Using VASP with optB86b-vdW, we obtained the density of states near the Fermi level and work function of 9 sheets that contain selenium, listed in the table below. Structures used here come from earlier relaxations with PBE+D3(BJ).

```
crystal            form  DOS within 0.2 eV of the Fermi level (states/eV per atom)  work function (eV)
W4Te7Se        2 layers                                                      0.221               4.467
TaSe2      single layer                                                      0.618               4.815
NiSe           2 layers                                                      1.206               5.060
ZrHfTaSe6      2 layers                                                      0.327               5.124
Zr3TaSe8       2 layers                                                      0.312               5.229
TaSnSe4        2 layers                                                      0.404               5.470
TiSe2          3 layers                                                      0.296               5.516
NbSe2          2 layers                                                      0.873               5.732
HfSnSe4        2 layers                                                      0.221               5.999
```

Across the table, the work function and the density of states near the Fermi level vary without a clear connection.